# Shear modulus and elastic constant C13: results for crystals that contain tin

This table covers 14 crystals that contain tin. Listed are shear modulus and elastic constant C13, calculated at the SevenNet-l3i5+D3(BJ) level with SevenNet 0.13.0.

```
crystal,shear modulus (GPa),C13 (GPa)
Cs2SnI4Br2 (I4/mmm),5,10
Cs2SnI3Cl3 (R3m),5,7
SiSnS4 (P-4m2),12,12
MgSn2PbO4 (I4mm),15,9
TiSnSe2S2 (P3m1),18,18
TiSn2Se3S3 (P3m1),20,16
TiSnS4 (P-3m1),28,19
Cu2GeSnO6 (R3),47,138
TiSnPb2O6 (P4mm),57,78
MgCdSn2O6 (R3),58,82
NaLaSn2O6 (P4/mmm),77,97
NaYSn2O6 (P4/mmm),78,93
Ge5SnN8 (I-4),81,146
SiGeSn2O8 (I-4m2),84,130
```

- Mean shear modulus is 71 GPa for the 3 crystals that contain germanium and 34 GPa for the rest.
- Shear modulus and elastic constant C13 tend to rise together: where shear modulus is higher, elastic constant C13 is usually higher.
- Compare NaYSn2O6 and Cu2GeSnO6: NaYSn2O6 has the higher shear modulus (78 GPa, 47 GPa), yet its elastic constant C13 of 93 GPa is lower than that of Cu2GeSnO6, 138 GPa.